Calculations with PBEsol0 in VASP were carried out for 9 crystals that contain indium. The table gives the resulting minimum direct gaps. Prior to these calculations, all structures were relaxed with PBE. The mean atomic mass listed in the table is not a result of the calculations but follows directly from the chemical formula.

```json
[
  {"crystal": "AlGaInN3 (P3m1)", "mean atomic mass (u)": 42.26, "minimum direct gap (eV)": 2.5},
  {"crystal": "AlGaInSb3 (P3m1)", "mean atomic mass (u)": 96.13, "minimum direct gap (eV)": 1.0},
  {"crystal": "Al3GaIn2As6 (P3m1)", "mean atomic mass (u)": 69.15, "minimum direct gap (eV)": 1.6},
  {"crystal": "In2Si2O7 (C2/m)", "mean atomic mass (u)": 36.16, "minimum direct gap (eV)": 5.1},
  {"crystal": "LiInO2 (P-6m2)", "mean atomic mass (u)": 38.44, "minimum direct gap (eV)": 2.9},
  {"crystal": "Al3GaIn2N6 (P3m1)", "mean atomic mass (u)": 38.70, "minimum direct gap (eV)": 2.8},
  {"crystal": "AlIn2Cu3O6 (C2/m)", "mean atomic mass (u)": 45.27, "minimum direct gap (eV)": 3.4},
  {"crystal": "CaIn2Si2O8 (P-3c1)", "mean atomic mass (u)": 34.91, "minimum direct gap (eV)": 5.1},
  {"crystal": "ScInN2 (P4/mmm)", "mean atomic mass (u)": 46.95, "minimum direct gap (eV)": 2.4}
]
```

As a rule, the crystals whose minimum direct gap is larger are those whose mean atomic mass is lower. The tendency is not without exceptions. Not every pair follows the trend, however. AlIn2Cu3O6 has a larger minimum direct gap than Al3GaIn2N6, with 3.4 eV compared with 2.8 eV, but its mean atomic mass of 45.27 u is higher than the 38.70 u of Al3GaIn2N6. Among the crystals in the table, 4 contain oxygen. Their mean minimum direct gap is 4.1 eV, while that of the rest is 2.1 eV.